The following table gathers the volume per atom and longitudinal speed of sound of 7 crystals of four elements. All values come from calculations with SevenNet-0, carried out in SevenNet.

| crystal | structure | volume per atom (Å³) | longitudinal speed of sound (km/s) |
|---|---|---|---|
| Ti2MnNi3O8 | R-3m | 10.97 | 6.689 |
| TiTaNbO6 | C2/m | 11.81 | 6.685 |
| Zn2Co3Ni3C2 | R-3m | 10.63 | 5.912 |
| MgZn3Cd2O6 | Cm | 13.76 | 5.375 |
| Al4NiPtIr2 | Pm | 13.83 | 4.438 |
| InNiCuPd | Pmmm | 14.56 | 4.307 |
| RbKHfCl6 | F-43m | 30.39 | 2.205 |

In the table, RbKHfCl6 has the largest volume per atom and Zn2Co3Ni3C2 the smallest, with values of 30.39 Å³ and 10.63 Å³ respectively. The table suggests that the volume per atom generally runs against the longitudinal speed of sound: crystals whose longitudinal speed of sound is higher mostly have a volume per atom that is smaller. Looking closely, Ti2MnNi3O8 and Zn2Co3Ni3C2 do not fit the pattern. The longitudinal speed of sound is 6.689 km/s for Ti2MnNi3O8 and 5.912 km/s for Zn2Co3Ni3C2, while the volume per atom is 10.97 Å³ for Ti2MnNi3O8 and 10.63 Å³ for Zn2Co3Ni3C2, so the volume per atom of Ti2MnNi3O8 is larger. Splitting the table into the 4 crystals that contain nickel and those that do not, we find mean values of the volume per atom of 12.50 Å³ and 18.65 Å³ respectively. These calculations do not show whether each crystal here can be made, and a few of them exist only on paper.